This table holds calculated maximum gap near the Fermi level and distance to the site's neighbours for 12 point defects in crystals that contain selenium. The calculations were done in Quantum ESPRESSO 7.5 at the PBEsol level.

| crystal | crystal structure | defect | max. gap near the Fermi level (eV) | mean distance to neighbours (Å) |
|---|---|---|---|---|
| MoSe2 | – | Ta-doped, sheet, cell of 36 atoms | 1.5 | 2.560 |
| Zn3HgSe2S2 | Amm2 | 12.5% Sb | 0.4 | 2.580 |
| Zn2Cd2SeS3 | Cm | Al-doped, cell of 32 atoms | 1.2 | 2.302 |
| Zn3SeS2 | R3m | 25% Cl | 0.4 | 2.605 |
| ZnCdSe2 | P3m1 | 25% Cl | 0.2 | 2.583 |
| Sb2TeSe2 | – | 25% Si, sheet | 0.3 | 2.666 |
| Cd3Se2S | P3m1 | Li-doped, cell of 36 atoms | 0.6 | 2.499 |
| FeSe2 | Pnnm | S-doped, cell of 24 atoms | 0.4 | 2.325 |
| CdSeO3 | Pnma | 12.5% Sb | 2.0 | 1.942 |
| ZnCd3Se4 | P-43m | Sb-doped, cell of 32 atoms | 0.3 | 2.684 |
| Cd5Te4Se | R3m | Al-doped, cell of 30 atoms | 0.2 | 2.660 |
| Bi2SeO2 | I4/mmm | F-doped, cell of 25 atoms | 0.5 | 2.468 |

The distance to the site's neighbours ranges from 1.942 Å for CdSeO3 with 12.5% Sb to 2.684 Å for Sb-doped ZnCd3Se4. Crystals with a larger distance to the site's neighbours mostly have a smaller maximum gap near the Fermi level. The tendency does not hold for Ta-doped MoSe2 and S-doped FeSe2. With 2.560 Å against 2.325 Å, Ta-doped MoSe2 has the larger distance to the site's neighbours, but with 1.5 eV against 0.4 eV, its maximum gap near the Fermi level is larger.